Crystals that contain aluminium: Debye temperature and bulk modulus

Calculated values of Debye temperature and bulk modulus for 11 crystals that contain aluminium follow. Method: PET-MAD-S 1.6, program: UPET. Mean atomic mass needs no calculation. The formula fixes it.

| crystal | elastic Debye temperature (K) | bulk modulus (GPa) | mean atomic mass (u) |
|---|---|---|---|
| Al2GaInSe6 (P-3m1) | 212.38 | 35.58 | 71.23 |
| Al3In2Sb2As3 (Cm) | 270.54 | 55.64 | 77.89 |
| AlInSbP (P3m1) | 276.30 | 56.95 | 73.63 |
| AlGa7Sb4As4 (Pm) | 288.70 | 57.06 | 81.36 |
| AlIn2Sb2N (I-4m2) | 240.60 | 64.58 | 85.69 |
| Al2Ga4As3P3 (P1) | 384.15 | 71.76 | 54.21 |
| TiAl5 (P-3m1) | 361.66 | 87.57 | 30.46 |
| Al2Ga3InAs2N4 (P1) | 487.85 | 131.35 | 48.65 |
| YAl4GaN6 (Cm) | 667.72 | 180.50 | 29.22 |
| Sr2VAlO6 (Fm-3m) | 725.73 | 184.31 | 34.92 |
| YSc4AlIn2N8 (C2/m) | 673.31 | 195.39 | 39.84 |

As a rule, the entries with higher bulk moduli also show higher Debye temperatures. The trend breaks for AlIn2Sb2N and AlInSbP. Although the bulk modulus of AlIn2Sb2N is higher, at 64.58 GPa against 56.95 GPa, its Debye temperature of 240.60 K is lower than the 276.30 K of AlInSbP. The 4 crystals that contain antimony have a mean Debye temperature of 269.04 K, the others one of 501.83 K. The Debye temperature ranges from 212.38 K for Al2GaInSe6 to 725.73 K for Sr2VAlO6.